Crystals of space group P2/m: calculated net spin moments per atom

Calculations with FLEUR MaX-R8.1 at the PBEsol level supply the net spin moments per atom of the 11 crystals of space group P2/m assembled in the table. The geometries entering these calculations stem from an earlier relaxation with PBE. The mean atomic mass given in the table is not a calculated result but follows directly from the chemical formula.

| crystal | mean atomic mass (u) | net moment per atom (μB) |
|---|---|---|
| CrMo3N4 | 49.5 | 0.000 |
| Hf2TiVN4 | 64.0 | 0.093 |
| AlCo | 43.0 | 0.167 |
| HfV3O8 | 38.3 | 0.250 |
| Co4Ni8PdPt | 71.9 | 0.913 |
| Fe2Ni4CuPt | 75.6 | 1.061 |
| FeNi2Pt | 92.1 | 1.136 |
| Mn3ZnF8 | 31.8 | 1.250 |
| Fe2CoPd | 69.3 | 1.877 |
| MnFe2CoNi2 | 57.2 | 1.966 |
| MnCo3 | 57.9 | 2.040 |

The largest net spin moment per atom in the set belongs to MnCo3 (2.040 μB), and the smallest to CrMo3N4 (0.000 μB). Within this table, the mean atomic mass and the net spin moment per atom show no clear relation to each other. The 3 crystals that contain manganese have a mean net spin moment per atom of 1.752 μB, compared with 0.687 μB for the remainder.